For 13 crystals of space group P4/mmm, the table gives the maximum instantaneous d-shell moment and quasiparticle mass enhancement. These are calculated values, obtained with PBEsol+DMFT in w2dynamics. All calculations start from structures relaxed with r2SCAN. The DMFT results are for the paramagnetic state at 600 K. Only the mean atomic mass is not a calculated result. It is obtained from the chemical formula.

| crystal | mean atomic mass (u) | max. instantaneous moment of a d shell (μB) | mass enhancement |
|---|---|---|---|
| Pt2WMo | 167 | 1.770 | 1.059 |
| CoAuSn4 | 122 | 1.363 | 1.200 |
| TiAlPt2 | 116 | 1.644 | 1.187 |
| MgTiPt2 | 116 | 1.609 | 1.257 |
| In2Ru | 110 | 1.454 | 1.138 |
| AgPd2Sn | 110 | 0.644 | 1.015 |
| HfTiPd6 | 108 | 1.614 | 1.273 |
| NiPdSn4 | 107 | 0.961 | 1.082 |
| NbCo6Mo | 68 | 1.762 | 1.702 |
| NiPtSi4 | 61 | 0.980 | 1.030 |
| NiIrSi4 | 61 | 0.966 | 1.023 |
| VGa | 60 | 1.848 | 1.350 |
| NbAl6Mo | 44 | 1.755 | 1.367 |

In this table, NbCo6Mo has the largest quasiparticle mass enhancement, at 1.702, and AgPd2Sn the smallest, at 1.015. There is a tendency for the maximum instantaneous d-shell moment and the quasiparticle mass enhancement to rise together, so a larger maximum instantaneous d-shell moment usually comes with a larger quasiparticle mass enhancement.

One exception is Pt2WMo, with a maximum instantaneous d-shell moment of 1.770 μB and a quasiparticle mass enhancement of 1.059, compared with MgTiPt2, with a maximum instantaneous d-shell moment of 1.609 μB and a quasiparticle mass enhancement of 1.257. Its maximum instantaneous d-shell moment is larger, but its quasiparticle mass enhancement is smaller. Crystals that contain molybdenum, 3 in this table, average 1.376 in quasiparticle mass enhancement, while the others average 1.155. With almost equal maximum instantaneous d-shell moment (1.770 μB for Pt2WMo, 1.755 μB for NbAl6Mo), these two still differ clearly in quasiparticle mass enhancement: 1.059 against 1.367.